Below you'll find the lattice parameter a, minimum direct gap and lattice parameter b of 6 crystals of space group Pm that contain iodine. Everything was calculated in GPAW 26.7.0 at the PBE+D3(BJ) level.

| crystal | a (Å) | minimum direct gap (eV) | b (Å) |
|---|---|---|---|
| LuNbP2I2 | 6.204 | 1.16 | 3.812 |
| Bi4Se3SI4 | 8.616 | 1.54 | 4.193 |
| ScNbP2I2 | 6.336 | 0.77 | 3.785 |
| CdGeI4 | 7.293 | 2.22 | 4.233 |
| Sb4Se3SI4 | 8.585 | 1.39 | 4.095 |
| As4Se3SI4 | 8.450 | 1.17 | 3.888 |

The largest minimum direct gap in the table belongs to CdGeI4, at 2.22 eV, and the smallest to ScNbP2I2, at 0.77 eV. Here lattice parameter b and minimum direct gap put the crystals in precisely the same sequence. In the series As4Se3SI4 1.17 eV, Sb4Se3SI4 1.39 eV, Bi4Se3SI4 1.54 eV, one element moves down its group, and minimum direct gap increases every time.